# Results for point defects in crystals that contain hydrogen: gap between filled and empty levels, maximum atomic spin moment and change in volume per atom

This table holds the gap between filled and empty levels, maximum atomic spin moment and change in volume per atom of 7 point defects in crystals that contain hydrogen. All values were computed in GPAW at the r2SCAN level.

```
crystal    crystal structure                      defect  gap between filled and empty levels (eV)  max. spin moment of an atom (μB)  change in volume (%)
BaH2                    Pnma  Sc-doped, cell of 24 atoms                                     0.144                             0.037                 -7.57
NaHF2                   R-3m  Pb-doped, cell of 32 atoms                                     0.980                             0.209                  8.84
YHSe                   P-6m2  Bi-doped, cell of 24 atoms                                     0.000                             0.224                  3.17
LiHS                  Pmc2_1  Sb-doped, cell of 24 atoms                                     0.656                             0.304                  6.28
CaH2CClO3               C2/m  Te-doped, cell of 32 atoms                                     0.688                             0.369                  4.06
LiH                rock salt                     3.7% Ni                                     0.000                             0.803                 -1.65
KVH3        cubic perovskite  Mo-doped, cell of 40 atoms                                     0.000                             2.526                  0.14
```

Of the crystals in the table, Pb-doped NaHF2 has the largest change in volume per atom, 8.84 %, and Sc-doped BaH2 the smallest, -7.57 %. In most cases a crystal whose gap between filled and empty levels is larger than another's also has a change in volume per atom that is larger. Sc-doped BaH2 and Bi-doped YHSe go the other way. Although the gap between filled and empty levels of Sc-doped BaH2 is larger (0.144 eV versus 0.000 eV), its change in volume per atom of -7.57 % is smaller than the 3.17 % found for Bi-doped YHSe.